Calculated densities of states near the Fermi level of crystals that contain silicon

Below are 6 crystals that contain silicon. Their densities of states near the Fermi level were calculated with AM05. The program was VASP. The crystal structures were relaxed beforehand with PBEsol. The mean atomic mass comes from the formula alone. No calculation was needed for it.

\begin{tabular}{lrr}
\hline
crystal & DOS within 0.2 eV of the Fermi level (states/eV per atom) & mean atomic mass (u) \\
\hline
TiSi2 (Fddd) & 0.4 & 34.7 \\
Ti2NiPdSi4 (Pm) & 0.5 & 46.6 \\
CoAgSi2 (Pmn2\_1) & 0.4 & 55.7 \\
ZrSi (Pnma) & 0.3 & 59.7 \\
NiPdSiGe (P2\_1/m) & 0.3 & 66.5 \\
WSi2 (I4/mmm) & 0.1 & 80.0 \\
\hline
\end{tabular}

As a rule, a higher mean atomic mass goes with a lower density of states near the Fermi level in this table. Not every pair follows the trend. For Ti2NiPdSi4, the mean atomic mass is 46.6 u and the density of states near the Fermi level is 0.5 states/eV per atom. For TiSi2, they are 34.7 u and 0.4 states/eV per atom. So Ti2NiPdSi4 has the higher mean atomic mass but the higher density of states near the Fermi level. No crystal in the table has a density of states near the Fermi level above that of Ti2NiPdSi4, which is 0.5 states/eV per atom. No crystal has one below that of WSi2, which is 0.1 states/eV per atom.